A comparison of volume per atom and formation energy in crystals of two elements

For this report, 7 crystals of two elements were studied. Their volume per atom and formation energy, as calculated with SevenNet-l3i5+D3(BJ) in SevenNet 0.13.0, are shown in the table. The mean atomic mass does not come from the calculations, since it is fixed by the chemical formula.

| crystal | structure | volume per atom (Å³) | formation energy (eV/atom) | mean atomic mass (u) |
|---|---|---|---|---|
| SiSn | Pmma | 26.476 | 0.124 | 73.4 |
| GaS | P6_3mc | 21.385 | −0.728 | 50.9 |
| Ta2O5 | Pbam | 17.028 | −2.721 | 63.1 |
| SiO2 | P3_121 | 12.616 | −2.823 | 20.0 |
| Al2O3 | R-3 | 9.003 | −3.032 | 20.4 |
| La2O3 | P-3m1 | 16.212 | −3.523 | 65.2 |
| HfO2 | fluorite | 10.740 | −3.556 | 70.2 |

SiSn has the highest formation energy in the table (0.124 eV/atom), while the lowest formation energy belongs to HfO2 (−3.556 eV/atom). There is a general tendency for the formation energy and the volume per atom to rise together, so a higher formation energy usually comes with a larger volume per atom. SiO2 and La2O3 go against this tendency. SiO2 has the higher formation energy of the two (−2.823 eV/atom against −3.523 eV/atom), but its volume per atom (12.616 Å³) is smaller than that of La2O3 (16.212 Å³).